Calculations with PW91 in SIESTA 5.4.2 gave the band gaps of 8 crystals that contain rubidium, which are collected in this table. Before these calculations, all structures had been relaxed with PBEsol. The mean atomic mass was obtained from the formula of each crystal, not from the calculations.

```
crystal,structure,band gap (eV),mean atomic mass (u)
RbLiTaNbO6,R3m,2.461,46.2
Rb2S,P6_3/mmc,2.158,67.7
CsRbSe,P4/nmm,1.976,99.1
RbKCu2O4,Amm2,0.784,39.5
RbHfAgTe3,P2_1/m,0.202,125.8
Rb3Sb,P6_3/mmc,0.183,94.5
RbAlCuN2,P-4m2,0.000,40.8
CsRbOs4O12,I-4m2,0.000,65.1
```

The mean atomic mass and the band gap appeared unrelated across the table.

These calculations did not establish that all of the crystals can be made. Some of them have been described only on paper.